This table summarises the change in volume per atom and distance to the site's neighbours of 10 point defects in crystals that contain sulfur. Each value comes from a MACE-MPA-0 calculation run in MACE.

```
crystal,crystal structure,defect,change in volume (%),mean distance to neighbours (Å)
ZrSO,P2_13,"Sb-doped, cell of 24 atoms",2.0,3.094
ZnCdSeS,Pmm2,"Cu-doped, +0.75% biaxial strain in the (100) plane, cell of 32 atoms",-0.1,2.392
Co3GeSnS2,R-3m,"Li-doped, cell of 28 atoms",2.0,2.850
Sc2ZrAs2S2,Pmmm,"N-doped, cell of 28 atoms",0.3,2.435
CoSbS,P2_13,25% Ni,1.4,2.478
ZnHgSeS,R3m,14.3% Cl,1.2,2.809
Mg2Zn2Se3S,P3m1,12.5% Al,-0.5,2.462
Zn7CdS8,P3m1,12.5% P,0.2,2.373
Ga2CS,P3m1,"Cd-doped, +2% biaxial strain in the (0001) plane, cell of 36 atoms",0.9,2.328
Nb2CS,P6_3/mmc,"N-doped, cell of 32 atoms",-0.7,2.213
```

Crystals with a larger distance to the site's neighbours generally have a larger change in volume per atom as well, although the trend is not without exceptions. Mg2Zn2Se3S with 12.5% Al and Cd-doped Ga2CS go against this tendency. Mg2Zn2Se3S with 12.5% Al has the larger distance to the site's neighbours (2.462 Å against 2.328 Å), yet its change in volume per atom is smaller (-0.5 % against 0.9 %).